In this round I calculated density and volume per atom for 14 crystals that contain platinum using VASP with PBE+D3(BJ), and I list the values here.

```
crystal            density (g/cm³)  volume per atom (Å³)
VPtSe3S (P3m1)                7.35                19.390
TiPtSe2S2 (P-3m1)             6.72                19.164
PtSO (P4/nmm)                10.70                12.583
TiPtTe4 (C2/m)                8.17                25.512
Pt3Te2Se4 (C2/m)              9.96                21.424
HfPt2TeSeS4 (Cm)              7.94                21.006
Ta2Pt2Se3S5 (Pm)              7.76                20.488
TiPtTe2Se2 (Pm)               7.98                22.741
HfPt3S8 (C2/m)                7.33                19.259
HfPtTeSe3 (P3m1)              8.63                23.657
Pt3Se5S (P3m1)                9.68                19.301
ZrPtS4 (C2/m)                 5.71                20.077
PtAs2 (P-3m1)                10.58                18.052
Pt2Re2TeSe7 (Pm)              9.76                20.465
```

As far as these results go, there is no clear link between density and volume per atom. Throughout, density equals the mean atomic mass over the volume per atom, times 1.6605 when the mass is in u, the volume in Å³ and the density in g/cm³.